In this section we look at 10 aluminium vacancies, whose maximum shift of a host atom and outward shift of the neighbours were calculated with MEAM in LAMMPS and are given in the table below.

```
crystal  crystal structure                                                                                 defect  max. shift of a host atom (Å)  mean outward shift of neighbours (Å)
AlN               wurtzite                   Al vacancy, +1% biaxial strain in the (0001) plane, cell of 35 atoms                           0.32                                   0.3
Al3Ni                 Cmmm                                   Al vacancy (next to 8 Al and 4 Ni), cell of 31 atoms                           1.34                                  −0.2
Al3Pt2               P-3m1  Al vacancy (11-fold site), −0.8% biaxial strain in the (0001) plane, cell of 44 atoms                           0.38                                   0.0
Al3Ni2               P-3m1                                             Al vacancy (6-fold site), cell of 29 atoms                           0.11                                   0.1
AlPt                 P2_13                                                           Al vacancy, cell of 31 atoms                           0.07                                  −0.1
Al5Ni2                C2/m                                  Al vacancy (next to 10 Al and 2 Ni), cell of 27 atoms                           0.05                                   0.0
AlFe             CsCl type                                                           Al vacancy, cell of 31 atoms                           0.05                                   0.0
AlCo             CsCl type                                                           Al vacancy, cell of 31 atoms                           0.17                                   0.2
AlFe3           Cu3Au type                                                           Al vacancy, cell of 31 atoms                           0.01                                   0.0
Al                P6_3/mmc                                             Al vacancy (site 1 of 2), cell of 35 atoms                           0.04                                   0.0
```

The maximum shift of a host atom ranges from 0.01 Å for the Al vacancy in AlFe3 up to 1.34 Å for the Al vacancy in Al3Ni. Comparing the outward shift of the neighbours with the maximum shift of a host atom, we find no clear pattern connecting the two for these crystals. The 3 crystals that contain nickel have a mean maximum shift of a host atom of 0.50 Å, while the remaining ones average 0.15 Å.